The table holds the elastic constant C44 and elastic constant C11 of 13 crystals that contain nitrogen. All values are my own calculations with PET-OMat-S, run in UPET 0.3.1.

| crystal | structure | C44 (GPa) | C11 (GPa) |
|---|---|---|---|
| SrGaNO2 | P4/mmm | 15 | 183.23 |
| ZrCrCN | R3m | 136 | 425.90 |
| Hf4VN5 | R-3m | 171 | 409.03 |
| Ti2CrMo5N8 | P3m1 | 186 | 518.20 |
| Ba2CaN2 | I4/mmm | 17 | 63.62 |
| TiVMo2N4 | P-6m2 | 182 | 587.47 |
| HfV4N5 | I4/m | 108 | 457.60 |
| HfPbSbN | P3m1 | 1 | 113.69 |
| ZrTaNb4N6 | P3m1 | 158 | 364.83 |
| HfTi3CN3 | R3m | 170 | 464.09 |
| LiAgPbN2 | P-4m2 | 3 | 122.99 |
| TaSN | P4/nmm | 71 | 310.98 |
| KLiZrN2 | P-4m2 | 7 | 132.19 |

I see the elastic constant C11 and the elastic constant C44 rising together in most cases: a crystal with a higher elastic constant C11 usually has a higher elastic constant C44. Compare HfV4N5 with Hf4VN5: the first has the higher elastic constant C11 (457.60 GPa against 409.03 GPa) and still the lower elastic constant C44 (108 GPa against 171 GPa). The elastic constant C11 ranges from 63.62 GPa for Ba2CaN2 to 587.47 GPa for TiVMo2N4. The 3 crystals that contain titanium have a mean elastic constant C11 of 523.25 GPa, the others one of 258.41 GPa.